### The bulk modulus, shear modulus and density of crystals of space group Pmm2

The table summarizes PET-MAD-S 1.6 results from UPET for the bulk modulus, shear modulus and density of 10 crystals of space group Pmm2.

| crystal | bulk modulus (GPa) | shear modulus (GPa) | density (g/cm³) |
|---|---|---|---|
| Pb5C3 | 57.1 | 19.01 | 9.556 |
| CuAg5Sb2 | 87.5 | 16.43 | 9.390 |
| TaWMo4P6 | 196.9 | 125.58 | 8.817 |
| MgZr2Hf | 70.3 | 28.89 | 7.120 |
| Sn5C3 | 93.5 | 45.69 | 6.684 |
| MgCdHg2Te4 | 38.5 | 10.99 | 6.223 |
| Al2In2Bi3P | 45.5 | 23.02 | 6.169 |
| Ge5C3 | 133.1 | 94.97 | 5.873 |
| Al4BiSb3 | 49.6 | 26.36 | 4.688 |
| MgZnO2 | 133.9 | 44.72 | 4.272 |

At one end of the range sits TaWMo4P6, with a bulk modulus of 196.9 GPa. At the other end is MgCdHg2Te4, with 38.5 GPa. There is a general trend for the shear modulus to be higher where the bulk modulus is higher. Still, there are departures from the trend, such as CuAg5Sb2 and Al4BiSb3. Here CuAg5Sb2 has the higher bulk modulus, at 87.5 GPa against 49.6 GPa, while its shear modulus is lower, at 16.43 GPa against 26.36 GPa. The bulk modulus of Ge5C3, 133.1 GPa, is close to that of MgZnO2, 133.9 GPa. Their shear modulus values, however, are clearly apart (94.97 GPa for Ge5C3 and 44.72 GPa for MgZnO2).